For this exercise I calculated the mean nearest-neighbour distance, minimum optical phonon frequency and elastic constant C12 of 14 crystals that contain oxygen with CHGNet 0.3.0, running the chgnet package, and collected the results in the table below.

```json
[
  {"crystal": "WSi3Pb3O12 (R3)", "mean nearest-neighbour distance (Å)": 1.79, "min. optical phonon at Γ (cm⁻¹)": 34, "C12 (GPa)": 41},
  {"crystal": "InAgMo2O8 (I-4)", "mean nearest-neighbour distance (Å)": 1.91, "min. optical phonon at Γ (cm⁻¹)": 54, "C12 (GPa)": 76},
  {"crystal": "CsGaTc2O6 (P4/mmm)", "mean nearest-neighbour distance (Å)": 2.00, "min. optical phonon at Γ (cm⁻¹)": -79, "C12 (GPa)": 105},
  {"crystal": "Li2TaSbO6 (R-3)", "mean nearest-neighbour distance (Å)": 2.00, "min. optical phonon at Γ (cm⁻¹)": -102, "C12 (GPa)": 50},
  {"crystal": "Sr2VAlO6 (Fm-3m)", "mean nearest-neighbour distance (Å)": 2.08, "min. optical phonon at Γ (cm⁻¹)": 98, "C12 (GPa)": 118},
  {"crystal": "WSn3Pb3O12 (R3)", "mean nearest-neighbour distance (Å)": 2.09, "min. optical phonon at Γ (cm⁻¹)": 39, "C12 (GPa)": 60},
  {"crystal": "HfO2 (rutile)", "mean nearest-neighbour distance (Å)": 2.10, "min. optical phonon at Γ (cm⁻¹)": 83, "C12 (GPa)": 189},
  {"crystal": "MgCd3Sn4O8 (P3m1)", "mean nearest-neighbour distance (Å)": 2.10, "min. optical phonon at Γ (cm⁻¹)": -135, "C12 (GPa)": 48},
  {"crystal": "VPbNO2 (P4/mmm)", "mean nearest-neighbour distance (Å)": 2.10, "min. optical phonon at Γ (cm⁻¹)": -392, "C12 (GPa)": 120},
  {"crystal": "Sr2MnPbO6 (P-3m1)", "mean nearest-neighbour distance (Å)": 2.11, "min. optical phonon at Γ (cm⁻¹)": -94, "C12 (GPa)": 29},
  {"crystal": "Sr2MnSnO6 (P4/mmm)", "mean nearest-neighbour distance (Å)": 2.12, "min. optical phonon at Γ (cm⁻¹)": -230, "C12 (GPa)": 79},
  {"crystal": "HfPbO3 (cubic perovskite)", "mean nearest-neighbour distance (Å)": 2.25, "min. optical phonon at Γ (cm⁻¹)": -138, "C12 (GPa)": 110},
  {"crystal": "BaZrO3 (cubic perovskite)", "mean nearest-neighbour distance (Å)": 2.30, "min. optical phonon at Γ (cm⁻¹)": 107, "C12 (GPa)": 83},
  {"crystal": "Ba2Fe2Se2Cl2O (I4/mmm)", "mean nearest-neighbour distance (Å)": 2.72, "min. optical phonon at Γ (cm⁻¹)": 51, "C12 (GPa)": 67}
]
```

No crystal in the table has an elastic constant C12 above that of HfO2 (189 GPa) or below that of Sr2MnPbO6 (29 GPa). Elastic constant C12 does not follow mean nearest-neighbour distance here in any way I can make out. A word on reading the phonon frequencies below: any negative value is really an imaginary frequency shown with a minus sign. Such a frequency means that the structure is not stable in this form.